For 13 point defects in crystals that contain cadmium I calculated the defect formation energy and gap between filled and empty levels with PBE, using VASP, and the following table sets out the results.

| crystal | crystal structure | defect | defect formation energy (eV) | gap between filled and empty levels (eV) |
|---|---|---|---|---|
| Zn3Cd2S5 | R3m | S-on-Cd antisite (site 1 of 2), cell of 30 atoms | 3.05 | 1.01 |
| MgZnCd2S2O2 | Amm2 | Cd vacancy, cell of 31 atoms | 4.50 | 0.00 |
| MgZnCd2Se4 | I-4 | Mg-on-Zn antisite, cell of 32 atoms | -1.10 | 1.22 |
| MgGa4CdO8 | F-43m | Ga vacancy, cell of 27 atoms | 8.57 | 0.00 |
| Cd4Hg2Se3S3 | P3m1 | Li interstitial, cell of 37 atoms | -1.12 | 0.00 |
| Cd2HgSeS2 | P3m1 | H interstitial, cell of 25 atoms | 0.82 | 0.00 |
| ZnIn4CdO8 | F-43m | O vacancy (next to 3 In and 1 Zn), cell of 27 atoms | 3.64 | 0.21 |
| MgCdS2 | R-3m | Mg-on-Cd antisite, cell of 28 atoms | -1.85 | 1.48 |
| Cd5TeSe4 | R3m | Se vacancy (site 4 of 4), cell of 29 atoms | 2.61 | 0.15 |
| Cd2HgS3 | P3m1 | Hg-on-Cd antisite (site 2 of 2), −1% biaxial strain in the (0001) plane, cell of 24 atoms | 1.04 | 0.26 |
| ZrCdSb2 | P3m1 | Sb vacancy (8-fold site), cell of 35 atoms | 1.10 | 0.00 |
| MgZn2Cd3S6 | P3m1 | S vacancy (site 1 of 6), cell of 35 atoms | 2.93 | 1.30 |
| Cd2Hg3Te3Se2 | Cm | Hg vacancy (site 3 of 3), cell of 29 atoms | 1.74 | 0.00 |

In this set, the defect formation energy and the gap between filled and empty levels appear to vary independently of each other. The 5 crystals that contain magnesium have a mean gap between filled and empty levels of 0.80 eV, the others one of 0.20 eV. The Mg-on-Zn antisite in MgZnCd2Se4 and the Li interstitial in Cd4Hg2Se3S3 have nearly the same defect formation energy (-1.10 eV and -1.12 eV), but their gap between filled and empty levels differs clearly: 1.22 eV against 0.00 eV. I treat all defects as neutral, with energies referred to atoms exchanged with the pure elements.